Fluorine interstitials: maximum gap near the Fermi level and maximum shift of a host atom

The table lists maximum gap near the Fermi level and maximum shift of a host atom for 16 fluorine interstitials, calculated with PBE in VASP.

| crystal | crystal structure | defect | max. gap near the Fermi level (eV) | max. shift of a host atom (Å) |
|---|---|---|---|---|
| ZnO | zinc blende | F interstitial, cell of 33 atoms | 0.85 | 0.15 |
| HfTiO4 | P-42_1m | F interstitial, cell of 25 atoms | 0.99 | 2.47 |
| Ge3N4 | I-43d | F interstitial, cell of 29 atoms | 1.37 | 0.24 |
| YAl2InN4 | P3m1 | F interstitial, cell of 33 atoms | 1.58 | 0.12 |
| AlGa2P3 | P3m1 | F interstitial, cell of 25 atoms | 1.64 | 0.19 |
| CeO2 | fluorite | F interstitial, cell of 25 atoms | 1.71 | 0.11 |
| GaN | wurtzite | F interstitial, cell of 37 atoms | 1.80 | 0.12 |
| AlInO3 | R3c | F interstitial, cell of 41 atoms | 2.17 | 0.27 |
| LiMgN | Imm2 | F interstitial, −2.4% biaxial strain in the (110) plane, cell of 25 atoms | 2.35 | 0.10 |
| Na2Li4CdCl8 | I4/mmm | F interstitial, cell of 31 atoms | 2.83 | 0.76 |
| Mg2TiGeO6 | R3 | F interstitial, cell of 41 atoms | 3.01 | 0.28 |
| SiO2 | P4_2/mnm | F interstitial, +1.2% biaxial strain in the (001) plane, cell of 25 atoms | 3.32 | 0.57 |
| Li16Nb2N8O | R-3 | F interstitial, cell of 28 atoms | 3.33 | 0.17 |
| AlGaF6 | R-3 | F interstitial, cell of 33 atoms | 3.69 | 0.20 |
| LuScSi2O7 | C2 | F interstitial, cell of 34 atoms | 4.65 | 0.62 |
| AlF3 | R-3c | F interstitial, cell of 33 atoms | 6.71 | 0.11 |

The maximum shift of a host atom does not follow the maximum gap near the Fermi level in any clear way here. The F interstitial in AlF3 has the largest maximum gap near the Fermi level (6.71 eV), the F interstitial in ZnO the smallest maximum gap near the Fermi level (0.85 eV).